Films with (11-20) faces: work function and net spin moment per atom

Calculations with LDA in SIESTA supplied the work function and net spin moment per atom shown for the 7 films with (11-20) faces in this table. All structures were first relaxed with PBEsol, and the properties were then calculated on those geometries.

| crystal | crystal structure | film | work function (eV) | net moment per atom (μB) |
|---|---|---|---|---|
| KCrS2(11-20) | R-3m | 3.6 Å | 3.23 | 0.75 |
| NaCrS2(11-20) | P-3m1 | 5.3 Å | 4.05 | 0.46 |
| CoAg(11-20) | WC type | 9.3 Å | 4.35 | 0.83 |
| CoRh(11-20) | WC type | 6.5 Å | 4.51 | 1.22 |
| CoNi(11-20) | R-3m | 4.9 Å | 4.54 | 1.21 |
| NiPt(11-20) | R-3m | 6.7 Å | 4.79 | 0.50 |
| CrAgS2(11-20) | R3m | 3.5 Å | 4.96 | 0.75 |

Of the crystals in the table, CoRh(11-20) has the largest net spin moment per atom, at 1.22 μB, and NaCrS2(11-20) has the smallest, at 0.46 μB. Across these crystals, knowing the work function says little about the net spin moment per atom.